**Net spin moments per atom of crystals that contain nickel**

This entry collects net spin moments per atom of 10 crystals that contain nickel. We calculated everything with r2SCAN+rVV10, using the unnamed code. Before these calculations, all structures had been relaxed with PBE. The mean atomic mass is not a calculated result. It follows directly from the formula. One caveat: calculations of this type can't tell whether all of these crystals can be made, and some are only on paper.

| crystal | net moment per atom (μB) | mean atomic mass (u) |
|---|---|---|
| FeNi8Pt7 (Fmmm) | 0.8 | 118 |
| Y4Ti3NiO12 (P-1) | 0.2 | 37 |
| FeCo7Ni8 (Fmmm) | 1.4 | 59 |
| YNiO3 (Pnma) | 0.2 | 39 |
| ZnNiO2 (P1) | 0.0 | 39 |
| Y2TiNiO6 (P2_1/c) | 0.2 | 38 |
| Ba4FeNiO8 (Pc) | 0.4 | 57 |
| CdNi3Ge4O8 (Pm) | 0.4 | 44 |
| NiPtF6 (R-3) | 0.2 | 46 |
| Nd2NiO4 (I4/mmm) | 1.1 | 59 |

There is a general tendency for a larger net spin moment per atom to come with a higher mean atomic mass. Not every pair follows it. For Y4Ti3NiO12 the net spin moment per atom is 0.2 μB and for ZnNiO2 it is 0.0 μB, but the mean atomic mass of Y4Ti3NiO12 (37 u) is lower than that of ZnNiO2 (39 u). The net spin moment per atom runs from 0.0 μB for ZnNiO2 up to 1.4 μB for FeCo7Ni8.